**Results: defect formation energy, maximum shift of a host atom and outward shift of the neighbours of point defects in crystals that contain tantalum**

For 17 point defects in crystals that contain tantalum, we calculated the defect formation energy, maximum shift of a host atom and outward shift of the neighbours with PET-MAD-S 1.6 in UPET 0.3.1, and the results are collected below.

| crystal | crystal structure | defect | defect formation energy (eV) | max. shift of a host atom (Å) | mean outward shift of neighbours (Å) |
|---|---|---|---|---|---|
| HfTaC2 | R-3m | Ta-on-Hf antisite, cell of 32 atoms | 0.781 | 0.045 | -0.044 |
| TiTaAl6 | P4/mmm | Ti vacancy, cell of 31 atoms | 3.142 | 0.163 | -0.025 |
| TiTaMo4 | Amm2 | Mo-on-Ta antisite, cell of 36 atoms | 0.137 | 0.040 | -0.015 |
| Ta2Mo2CN3 | P3m1 | Mo-on-Ta antisite (next to 6 N), cell of 32 atoms | 1.182 | 0.131 | -0.011 |
| TaNbSe2S2 | – | Ta vacancy, sheet, cell of 35 atoms | 3.566 | 0.305 | -0.006 |
| Ta8C5 | R-3m | Ta vacancy (4-fold site), cell of 25 atoms | 5.019 | 0.087 | 0.004 |
| Ta2AsP | Imm2 | P vacancy, cell of 35 atoms | 4.451 | 0.059 | 0.006 |
| Ti2TaNbAl12 | Pmmm | Ta-on-Ti antisite, cell of 32 atoms | 0.209 | 0.011 | 0.006 |
| TaNbC2 | P-6m2 | Nb-on-Ta antisite, cell of 32 atoms | 0.141 | 0.013 | 0.011 |
| Ta4C3 | R3m | C vacancy (site 3 of 3), cell of 27 atoms | 0.688 | 0.107 | 0.023 |
| HfTa3C4 | R-3m | Hf-on-Ta antisite, +3% biaxial strain in the (111) plane, cell of 32 atoms | -1.023 | 0.032 | 0.029 |
| TaW | CsCl type | Ta-on-W antisite, cell of 32 atoms | 0.329 | 0.031 | 0.031 |
| Ta4N5 | I4/m | Ta vacancy, cell of 35 atoms | 1.949 | 0.204 | 0.041 |
| TiTa2NbC4 | R3m | Ti vacancy, cell of 31 atoms | 6.398 | 0.092 | 0.042 |
| ZrTa2Nb3N6 | Cm | Zr-on-Ta antisite (site 1 of 2), cell of 36 atoms | -1.324 | 0.058 | 0.050 |
| TaNbN2 | P-6m2 | Ta vacancy, cell of 35 atoms | 0.950 | 0.126 | 0.117 |
| TiTaNbO6 | C2/m | Ta vacancy (site 2 of 2), cell of 35 atoms | 2.596 | 0.329 | 0.208 |

There is no clear trend linking the maximum shift of a host atom to the outward shift of the neighbours in this set. The outward shift of the neighbours is largest for the Ta vacancy in TiTaNbO6 and smallest for the Ta-on-Hf antisite in HfTaC2, at 0.208 Å and -0.044 Å respectively. These are neutral defects. Their energies assume that atoms are exchanged with the pure elements.